Volume per atom, Debye temperature and Poisson's ratio across crystals that contain scandium

Values for volume per atom, Debye temperature and Poisson's ratio of 7 crystals that contain scandium come from PET-OMAD-S calculations run in UPET 0.3.1.

| crystal | volume per atom (Å³) | elastic Debye temperature (K) | Poisson's ratio |
|---|---|---|---|
| Sc3AlN4 (I4/mmm) | 10.523 | 923.7 | 0.20 |
| YSc4InN6 (C2/m) | 11.912 | 689.4 | 0.23 |
| YSc3Sb4 (R-3m) | 25.450 | 282.6 | 0.27 |
| ScAlInN3 (C2/c) | 10.751 | 679.3 | 0.24 |
| ScGaInN3 (P2_1/m) | 11.061 | 574.3 | 0.28 |
| Sc2SbAs (P4/mmm) | 22.210 | 330.8 | 0.26 |
| ScAlIn2N4 (R-3m) | 11.133 | 598.4 | 0.27 |

The volume per atom and the Debye temperature tend to move in opposite directions: larger volume per atom, lower Debye temperature. An exception: YSc4InN6 has a larger volume per atom than ScGaInN3 (11.912 Å³, 11.061 Å³), and still its Debye temperature is higher (689.4 K, 574.3 K).